In this section I turn to 15 crystals of space group Amm2 that contain oxygen. Their density, formation energy, band gap and mean nearest-neighbour distance, as listed below, come from calculations with PBE that I carried out in VASP.

```
crystal     density (g/cm³)  formation energy (eV/atom)  band gap (eV)  mean nearest-neighbour distance (Å)
LaNbGe2O6               4.5                       -2.20           3.08                               1.9358
HfPbO3                  9.9                       -2.58           2.68                               2.1182
TaVIn2O8                5.5                       -2.14           3.10                               1.8449
NaLaRu2O6               6.4                       -1.69           0.00                               2.0860
Zn2CdSnO4               5.5                       -1.15           0.32                               2.0690
ZrTiS3O                 3.8                       -1.68           0.00                               2.2652
RuWO5                   6.6                       -1.58           0.00                               1.8952
ZrSiPb2O6               7.5                       -2.26           2.39                               1.9289
Ca2Ir2S5O               5.9                       -1.02           0.28                               2.3497
CsHf2AlS5O              4.9                       -1.49           1.07                               2.3215
TiWO5                   5.6                       -2.44           0.00                               1.8965
Ba2NbBiO6               6.4                       -2.41           0.91                               2.1628
WMoO5                   6.4                       -2.02           0.00                               1.9103
Hf3WO8                 10.7                       -2.94           0.00                               2.0646
ZrNbGe2O6               5.0                       -2.07           0.00                               1.9456
```

Averaged over the 4 crystals that contain tungsten, the band gap is 0.00 eV. For the remaining crystals the mean is 1.26 eV. The formation energy gives little indication of the band gap here. The two do not appear to be related in any clear way.